The following table gives calculated values for the formation energy, Young's modulus, elastic constant C33 and lattice parameter a of 6 crystals of space group R-3c. All values come from PBE calculations performed in Quantum ESPRESSO.

| crystal | formation energy (eV/atom) | Young's modulus (GPa) | C33 (GPa) | a (Å) |
|---|---|---|---|---|
| AlH3 | −0.01 | 83.59 | 110.81 | 4.494 |
| Al2O3 | −2.97 | 363.89 | 454.70 | 4.817 |
| AlF3 | −3.60 | 110.86 | 154.88 | 5.083 |
| GaF3 | −2.59 | 91.82 | 119.57 | 5.114 |
| LaAlO3 | −3.27 | 235.79 | 380.97 | 5.418 |
| AlCl3 | −1.39 | 71.90 | 98.50 | 6.043 |

Of all the entries, Al2O3 shows the highest Young's modulus (363.89 GPa) and AlCl3 the lowest (71.90 GPa). Ordered by Young's modulus, the crystals appear in exactly the same sequence as when ordered by elastic constant C33.